### Summary of work function, mean nearest-neighbour distance and density of states near the Fermi level across films that contain sulfur

For 14 films that contain sulfur, the table lists work function, mean nearest-neighbour distance and density of states near the Fermi level. These are calculated values, obtained with PBEsol in VASP.

```
crystal         crystal structure                    film  work function (eV)  mean nearest-neighbour distance (Å)  DOS within 0.2 eV of the Fermi level (states/eV per atom)
LaS(001)                rock salt                   5.8 Å                2.36                               2.8731                                                      0.437
Te6S(10-11)                     –  15 Å, S at the surface                5.96                               2.7104                                                      0.435
Ta4SeS(110)                  P4mm                   9.4 Å                4.12                               2.5690                                                      0.568
Nb2SnS(010)                  Imm2                   7.1 Å                4.30                               2.5465                                                      0.986
TaReTe2S2(110)               Imm2                  10.2 Å                4.69                               2.4702                                                      0.476
Ni2TeS(11-20)                   –   8 Å, S at the surface                5.18                               2.3749                                                      0.683
TlFeNiS2(100)               I-4m2                   5.5 Å                4.37                               2.2850                                                      0.531
Ti7S5O2(11-20)                  –  11 Å, O at the surface                3.14                               2.2837                                                      0.532
PtS2(001)                    Pnnm                   9.2 Å                5.03                               2.2487                                                      0.513
Ni2SeS(11-20)               P-6m2                   7.0 Å                4.84                               2.2246                                                      1.081
NiS(001)                rock salt                  14.0 Å                5.25                               2.2006                                                      0.792
Ni3S2(0001)                   R32                  14.0 Å                5.34                               2.1990                                                      0.719
CoMo2S4(100)                 C2/m                   5.5 Å                3.92                               2.1868                                                      0.931
CoS2(001)                    Pa-3                  10.8 Å                4.82                               2.1726                                                      0.501
```

Comparing work function with mean nearest-neighbour distance across these crystals, I find no recognisable pattern. Te6S(10-11) has the largest work function in the table, at 5.96 eV, and LaS(001) the smallest, at 2.36 eV. The mean work function is 5.28 eV for the 3 crystals that contain tellurium and 4.32 eV for all the others.